Computed maximum atomic spin moment and maximum gap near the Fermi level of magnesium vacancies

In this experiment 6 magnesium vacancies were calculated with HSEsol in VASP 6.6.1, and their maximum atomic spin moment and maximum gap near the Fermi level are set out below. Structural relaxation preceded these calculations and was done with PBE.

| crystal | crystal structure | defect | max. spin moment of an atom (μB) | max. gap near the Fermi level (eV) |
|---|---|---|---|---|
| MgF2 | P4_2/mnm | Mg vacancy, cell of 23 atoms | 0.46 | 7.58 |
| Mg3ZnO4 | R-3m | Mg vacancy (site 2 of 2), cell of 31 atoms | 0.26 | 4.20 |
| MgZnO2 | R-3m | Mg vacancy, −1.6% biaxial strain in the (0001) plane, cell of 27 atoms | 0.20 | 3.75 |
| MgTe | wurtzite | Mg vacancy, cell of 35 atoms | 0.29 | 2.42 |
| MgZn3Te4 | P-43m | Mg vacancy, cell of 31 atoms | 0.19 | 1.51 |
| MgHgS2 | R3m | Mg vacancy, cell of 27 atoms | 0.16 | 1.30 |

The maximum gap near the Fermi level ranges from 1.30 eV for the Mg vacancy in MgHgS2 to 7.58 eV for the Mg vacancy in MgF2. On the whole, the maximum atomic spin moment is larger where the maximum gap near the Fermi level is larger. A departure from this is found for the Mg vacancy in Mg3ZnO4 and the Mg vacancy in MgTe. Although the maximum gap near the Fermi level of the Mg vacancy in Mg3ZnO4 is larger (4.20 eV versus 2.42 eV), its maximum atomic spin moment is smaller (0.26 μB versus 0.29 μB).